The table below lists the density, density of states near the Fermi level and lattice parameter a of 20 crystals of the CsCl type, all calculated with vdW-DF-cx in VASP 6.6.1.

```
crystal  density (g/cm³)  DOS within 0.2 eV of the Fermi level (states/eV per atom)   a (Å)
CaY                  3.1                                                       1.59  4.0874
SiSn                 5.8                                                       0.53  3.4670
ZrRu                 9.4                                                       0.30  3.2376
TiAg                 7.6                                                       0.98  3.2357
NbMo                 9.5                                                       0.59  3.2061
TaMo                14.0                                                       0.59  3.2015
NbRu                10.3                                                       1.55  3.1514
TaRu                15.1                                                       1.50  3.1451
TiMo                 7.8                                                       1.70  3.1294
TiRu                 8.7                                                       0.27  3.0498
FePt                15.1                                                       1.40  3.0195
AlRu                 8.0                                                       0.78  2.9825
AlRh                 8.1                                                       0.26  2.9803
NiMo                 9.9                                                       1.54  2.9630
TiCo                 7.0                                                       1.15  2.9417
MnAl                 5.5                                                       1.03  2.9194
RuSi                 8.6                                                       0.12  2.9193
AlNi                 6.0                                                       0.41  2.8701
AlCo                 6.3                                                       0.41  2.8293
FeNi                 8.6                                                       1.57  2.8104
```

The lattice parameter a does not follow the density in any obvious pattern within this set.